Maximum atomic spin moment, change in volume per atom and maximum gap near the Fermi level across lead-doped crystals

What follows is a table of 16 lead-doped crystals. The maximum atomic spin moment, change in volume per atom and maximum gap near the Fermi level in it were calculated at the PBEsol level with VASP.

```
crystal     crystal structure                      defect  max. spin moment of an atom (μB)  change in volume (%)  max. gap near the Fermi level (eV)
Al2GaN3                    Cm  Pb-doped, cell of 36 atoms                              0.15                  3.76                               1.729
Sc2Si2O7                 C2/m  Pb-doped, cell of 33 atoms                              0.26                  2.62                               3.141
Al2B3N5                   R3m  Pb-doped, cell of 40 atoms                              0.24                  3.42                               1.149
Al3GaB2N6                  Cm  Pb-doped, cell of 36 atoms                              0.20                  4.09                               1.833
Li3Al2GaO6               C2/m  Pb-doped, cell of 36 atoms                              0.25                  7.22                               2.218
ScAl4InN6                  Cm  Pb-doped, cell of 36 atoms                              0.14                  3.85                               1.907
LaYAl2O6                  R32  Pb-doped, cell of 40 atoms                              0.27                  5.95                               2.038
NaCoCl3                  Cmcm  Pb-doped, cell of 30 atoms                              2.39                  1.30                               0.475
KNa2BN2                I4/mmm  Pb-doped, cell of 30 atoms                              0.18                  4.35                               1.326
Na2MgC2O6                 R-3  Pb-doped, cell of 44 atoms                              0.21                  3.42                               2.661
AlPO4                  C222_1  Pb-doped, cell of 24 atoms                              0.21                  6.23                               4.293
Al2GaInN4               P-42m  Pb-doped, cell of 32 atoms                              0.12                  3.50                               0.969
Al3Ga2InN6               P3m1  Pb-doped, cell of 36 atoms                              0.15                  3.70                               0.482
ScAlBi2O6                 R-3  Pb-doped, cell of 40 atoms                              0.17                 -0.26                               2.135
Sc2FeBiO6                  R3  Pb-doped, cell of 40 atoms                              3.84                  3.09                               1.007
CuCrO2                   C2/m  Pb-doped, cell of 32 atoms                              2.71                  7.19                               0.580
```

Of all the entries, Pb-doped Al2GaInN4 has the smallest maximum atomic spin moment (0.12 μB), while Pb-doped Sc2FeBiO6 has the largest (3.84 μB). In this table I can't see any clear relation between maximum atomic spin moment and maximum gap near the Fermi level. The 10 crystals that contain aluminium have a mean maximum atomic spin moment of 0.19 μB, and the rest have a mean of 1.60 μB.